The data set covers 10 crystals of two elements. Their net spin moments per atom are computed values, from PBE calculations run in SIESTA 5.4.2. The column giving mean atomic mass is obtained from each formula and is not an outcome of the calculations.

```
crystal    structure  mean atomic mass (u)  net moment per atom (μB)
CoIr       NiAs type                   126                      0.92
HfCo2    cubic Laves                    99                      0.45
CoPd          P4/mmm                    83                      1.13
MnMo            Cmmm                    75                      0.75
MnSe       NiAs type                    67                      0.00
GaNi3     Cu3Au type                    61                      0.14
CoCu            P3m1                    61                      0.81
Co3Cu         I4/mmm                    60                      1.29
Co3N          P6_322                    48                      0.76
Cr2F5           C2/c                    28                      1.00
```

Across the set, net spin moment per atom ranges from 0.00 μB for MnSe to 1.29 μB for Co3Cu. The mean atomic mass of a crystal here gives little indication of its net spin moment per atom. The 6 crystals that contain cobalt have a mean net spin moment per atom of 0.89 μB. For the remaining entries the mean is 0.47 μB. GaNi3 and Co3Cu have nearly the same mean atomic mass (61 u and 60 u) but clearly different values of net spin moment per atom (0.14 μB and 1.29 μB).